For 10 crystals of four elements I calculated the density and effective hole mass with PBEsol, using VASP 6.6.1, and collected the results below.

```
crystal     structure  density (g/cm³)  hole mass (mₑ)
SrCaMg4Sb4       C2/m             4.10             0.2
MgPb2TeSe2     I4/mmm             7.29             0.2
Al2Ga3InP6         Cm             3.71             0.3
YScAlN3          C2/m             4.85             0.4
MgZnCd2S4      P222_1             4.05             0.4
YScGa2N4          R3m             6.17             0.5
LiLu4GaS8       F-43m             5.56             0.5
ZrAl2PbO6         R32             7.15             1.2
ZrSiGe2O8          Pm             5.52             1.6
K3NaTe2O8       P-3m1             3.55             3.0
```

Density and effective hole mass don't follow each other in any obvious way here. Splitting the table: 3 crystals contain oxygen, and their mean effective hole mass is 1.9 mₑ, against 0.4 mₑ for the remaining ones.